# Densities of states near the Fermi level of crystals that contain selenium

For 10 crystals that contain selenium, we compute the densities of states near the Fermi level with PW91, using FLEUR, and collect the results in the table below. We first relax all structures with PBE and then carry out the calculations on them. The mean atomic mass does not come from the calculations. It follows directly from the chemical formula.

```
crystal           mean atomic mass (u)  DOS within 0.2 eV of the Fermi level (states/eV per atom)
Li3SeS2 (P4/mmm)                    27                                                        0.3
ScSe (rock salt)                    62                                                        0.7
CoSe (NiAs type)                    69                                                        1.0
GaSe (NiAs type)                    74                                                        0.3
TiMoSe2 (P-3m1)                     75                                                        0.8
ZrSe (NiAs type)                    85                                                        0.4
HgPSe2 (R-3m)                       97                                                        0.5
LaSe (rock salt)                   109                                                        0.7
LuSe (rock salt)                   127                                                        0.5
Hg2SeS (R-3m)                      128                                                        0.5
```

GaSe and TiMoSe2 have nearly the same mean atomic mass (74 u and 75 u), but their densities of states near the Fermi level differ clearly (0.3 states/eV per atom and 0.8 states/eV per atom). For this set of crystals, knowing the mean atomic mass tells us little about the density of states near the Fermi level.